Calculated minimum direct gap, volume per atom and density of crystals of three elements

This table lists the minimum direct gap, volume per atom and density of 18 crystals of three elements, which I calculated with PBE in the unnamed code.

| crystal | minimum direct gap (eV) | volume per atom (Å³) | density (g/cm³) |
|---|---|---|---|
| Ca6GaN5 (P6_3/mcm) | 0.93 | 17.645 | 3.0 |
| Li2HCl (R-3m) | 4.02 | 13.261 | 1.6 |
| KTaO3 (cubic perovskite) | 2.78 | 13.036 | 6.8 |
| GaIn3O6 (R3) | 1.28 | 12.370 | 6.8 |
| Zn5SeS4 (R3m) | 1.47 | 20.818 | 4.3 |
| HfTi3O8 (P-4m2) | 2.42 | 10.489 | 5.9 |
| ScHO2 (Pnma) | 4.67 | 10.096 | 3.2 |
| CdSO4 (Pmn2_1) | 3.23 | 13.060 | 4.4 |
| HfMoO5 (Pm) | 1.10 | 13.973 | 6.0 |
| ScGaN2 (P-4m2) | 2.65 | 13.194 | 4.5 |
| Cs6InAs3 (P2_1/m) | 0.57 | 42.762 | 4.4 |
| Sc2SeC (R3m) | 0.77 | 21.337 | 3.5 |
| ZnCd2Se3 (Imm2) | 0.62 | 27.519 | 5.3 |
| ZnSnF6 (Pm) | 1.81 | 13.756 | 4.5 |
| TiSi2O6 (C2) | 4.24 | 15.328 | 2.4 |
| CaZn3O4 (Pm) | 1.31 | 13.535 | 4.6 |
| KSbSe2 (P2/c) | 1.28 | 34.620 | 3.8 |
| AlGa3P4 (Amm2) | 1.63 | 20.877 | 3.6 |

The volume per atom and the minimum direct gap tend to run against each other: where the volume per atom is larger, the minimum direct gap is mostly smaller. This does not hold for TiSi2O6 and GaIn3O6: TiSi2O6 has the larger volume per atom of the two, 15.328 Å³ against 12.370 Å³, and still the larger minimum direct gap, 4.24 eV against 1.28 eV. Li2HCl and HfTi3O8 also go against the tendency. Li2HCl has the larger volume per atom (13.261 Å³ against 10.489 Å³), yet its minimum direct gap of 4.02 eV is larger than that of HfTi3O8, which is 2.42 eV. I find the largest volume per atom for Cs6InAs3 (42.762 Å³) and the smallest volume per atom for ScHO2 (10.096 Å³).